For this report, the mean nearest-neighbour distance and maximum atomic spin moment of 10 crystals of space group Immm were calculated with HSE06 using the unnamed code, and the results are collected in the following table.

<table>
<tr><th>crystal</th><th>mean nearest-neighbour distance (Å)</th><th>max. spin moment of an atom (μB)</th></tr>
<tr><td>Ti3VO8</td><td>1.9243</td><td>0.9</td></tr>
<tr><td>Ir3WO8</td><td>1.9394</td><td>0.3</td></tr>
<tr><td>Ti3WO8</td><td>1.9449</td><td>0.8</td></tr>
<tr><td>HfVSn2O8</td><td>1.9861</td><td>0.9</td></tr>
<tr><td>Mg2NiO3</td><td>2.0902</td><td>1.7</td></tr>
<tr><td>Mg2VO3</td><td>2.0907</td><td>2.3</td></tr>
<tr><td>Sr2MnO3</td><td>2.1355</td><td>3.3</td></tr>
<tr><td>BaY2NiO5</td><td>2.2060</td><td>1.7</td></tr>
<tr><td>V3GeS8</td><td>2.3239</td><td>1.6</td></tr>
<tr><td>Al2InFe3Co6</td><td>2.4638</td><td>3.3</td></tr>
</table>

In most cases, the crystals with a larger mean nearest-neighbour distance are also the ones whose maximum atomic spin moment is larger, so the two properties tend to rise together. One exception can be seen when comparing V3GeS8 with Mg2VO3. Although V3GeS8 has the larger mean nearest-neighbour distance (2.3239 Å against 2.0907 Å), its maximum atomic spin moment of 1.6 μB is smaller than that of Mg2VO3, which is 2.3 μB.